The maximum lasting d-shell moment and maximum instantaneous d-shell moment in the following table are calculated values. They were obtained with PBEsol+DMFT in w2dynamics for 8 crystals that contain nickel. The structures used here come from an earlier relaxation with r2SCAN, not with the method of the present calculations. DMFT describes the paramagnet at 600 K. The mean atomic mass in the table is not a result of the calculations. It follows directly from the chemical formula.

| crystal | mean atomic mass (u) | max. lasting moment of a d shell (μB) | max. instantaneous moment of a d shell (μB) |
|---|---|---|---|
| CaNi4O8 (R-3m) | 31 | 1.8 | 1.8 |
| NbAl5Ni2 (I4/mmm) | 43 | 0.1 | 1.7 |
| AlNiCu3 (Cm) | 55 | 0.2 | 1.0 |
| AlNi5As (P4/mmm) | 56 | 0.0 | 1.0 |
| Ni3Ge (P6_3/mmc) | 62 | 0.1 | 1.0 |
| NbVNi4 (Pmmn) | 63 | 0.3 | 1.9 |
| In4NiPd (P4/mmm) | 104 | 0.0 | 0.9 |
| TaNi (P4/nmm) | 120 | 0.0 | 1.0 |

If you compare the maximum lasting d-shell moment and the maximum instantaneous d-shell moment column, you will see that a larger maximum lasting d-shell moment mostly goes with a larger maximum instantaneous d-shell moment. AlNiCu3 and NbAl5Ni2 go against this tendency. The maximum lasting d-shell moment is 0.2 μB for AlNiCu3 and 0.1 μB for NbAl5Ni2, so it is larger for AlNiCu3, but the maximum instantaneous d-shell moment of AlNiCu3 is smaller: 1.0 μB compared with 1.7 μB. The largest maximum instantaneous d-shell moment in the table belongs to NbVNi4 and the smallest maximum instantaneous d-shell moment to In4NiPd.